## Table of calculated mean nearest-neighbour distance and minimum direct gap for films with (11-20) faces

Calculations with PBEsol, carried out in the unnamed plane-wave code, provided the mean nearest-neighbour distance and minimum direct gap of the 9 films with (11-20) faces given in the table.

```
crystal	crystal structure	film	mean nearest-neighbour distance (Å)	minimum direct gap (eV)
GaAlAs2(11-20)	R3m	6.0 Å	2.4415	0.388
AsP(11-20)	R3m	5.4 Å	2.2731	0.536
CuScO2(11-20)	R-3m	8.0 Å	1.8664	2.188
GaInSbAs(11-20)	R3m	4.3 Å	2.5225	1.446
YScInN3(11-20)	P3m1	6.6 Å	2.1380	0.914
CdPbSeS(11-20)	R3m	8.3 Å	2.5921	1.836
ZnCdTe2(11-20)	P3m1	11.0 Å	2.6463	1.619
Ga2AsN(11-20)	P3m1	9.0 Å	2.0936	0.243
Mg2BrCl3(11-20)	P-6m2	4.3 Å	2.4343	3.657
```

When the crystals are compared by minimum direct gap, no consistent trend in the mean nearest-neighbour distance is observed. The mean nearest-neighbour distance ranges from 1.8664 Å for CuScO2(11-20) to 2.6463 Å for ZnCdTe2(11-20).